The lattice parameter c and maximum zone-centre phonon frequency without LO shift of 6 crystals with the hcp structure were calculated with PW91. The program was SIESTA 5.4.2. The results are in the table.

| crystal | c (Å) | max. phonon at Γ, no LO shift (cm⁻¹) |
|---|---|---|
| Y | 5.680 | 148 |
| Pd | 4.639 | 214 |
| Rh | 4.400 | 247 |
| Ru | 4.301 | 251 |
| Mg | 5.150 | 277 |
| Ni | 4.068 | 305 |

Crystals with a higher maximum zone-centre phonon frequency without LO shift mostly have a smaller lattice parameter c. Mg has a higher maximum zone-centre phonon frequency without LO shift than Rh (277 cm⁻¹ against 247 cm⁻¹). Yet its lattice parameter c is larger: 5.150 Å against 4.400 Å.